The table below lists the mean nearest-neighbour distance and surface energy of 12 films that contain iron, all calculated with PET-OMat-S in UPET.

```
crystal         crystal structure    film  mean nearest-neighbour distance (Å)  surface energy (J/m²)
Fe3Pt(311)             Cu3Au type   5.5 Å                               2.5451                    2.2
FeNi2Pt(110)                 Pmmm   6.3 Å                               2.5153                    1.8
FeSb2(001)                   Pnnm   7.8 Å                               2.5066                    0.9
Fe5Ni2(100)                  C2/m  12.2 Å                               2.4555                    2.3
Al5Fe2Ni3(010)               C2/m   4.0 Å                               2.4462                    1.8
Fe3Ni(010)                   Cmmm   5.8 Å                               2.4419                    2.4
FeCoNi(010)                  Imm2   8.7 Å                               2.4330                    2.5
FeCo(010)                    Cmmm  11.9 Å                               2.4288                    2.3
Fe2CoPt(110)                 Pmmm   4.2 Å                               2.4257                    1.8
Fe4Co(10-11)                 R-3m   8.3 Å                               2.4150                    2.6
MnFeCo(11-20)                P3m1   6.1 Å                               2.4043                    2.6
FeCoB2(100)                Pmn2_1   7.5 Å                               1.9359                    3.0
```

If you sort by mean nearest-neighbour distance, Fe3Pt(311) comes out on top with 2.5451 Å, while FeCoB2(100) sits at the bottom with 1.9359 Å. As a rule of thumb for this set, the higher the surface energy, the smaller the mean nearest-neighbour distance, with some exceptions. An example that goes the other way: the surface energy of Fe5Ni2(100) (2.3 J/m²) is higher than that of Fe2CoPt(110) (1.8 J/m²), and still Fe5Ni2(100) has a larger mean nearest-neighbour distance, 2.4555 Å compared with 2.4257 Å.